Calculations with PBE in the unnamed code gave the maximum atomic spin moment, gap between filled and empty levels, maximum shift of a host atom and defect formation energy for 6 point defects in crystals that contain rubidium, which are tabulated below.

| crystal | crystal structure | defect | max. spin moment of an atom (μB) | gap between filled and empty levels (eV) | max. shift of a host atom (Å) | defect formation energy (eV) |
|---|---|---|---|---|---|---|
| Cs2Rb2BrCl3 | Pmm2 | Cs vacancy (site 2 of 2), +0.8% biaxial strain in the (100) plane, cell of 31 atoms | 0.120 | 0.00 | 0.44 | 4.186 |
| Rb2MnS2 | Ibam | H interstitial, cell of 31 atoms | 4.072 | 0.86 | 0.45 | 0.774 |
| RbNaH2O2 | Pm | F interstitial, +1% biaxial strain in the (001) plane, cell of 37 atoms | 0.054 | 0.00 | 1.16 | −2.044 |
| RbBe2BO3F2 | R32 | Be vacancy, cell of 35 atoms | 0.315 | 0.06 | 0.37 | 10.034 |
| CsRbNi2Cl6 | P-6m2 | F interstitial, cell of 31 atoms | 1.460 | 0.07 | 1.55 | −0.762 |
| RbLuSO | R3m | Rb interstitial, cell of 29 atoms | 0.025 | 0.00 | 0.70 | 4.647 |

The data showed a general tendency for the gap between filled and empty levels to be larger where the maximum atomic spin moment was larger. Grouping the crystals showed a mean maximum atomic spin moment of 0.131 μB for the 3 that contain oxygen, against 1.884 μB for all others.

Defect energies were computed for neutral defects, taking the pure elements as the reservoir for exchanged atoms.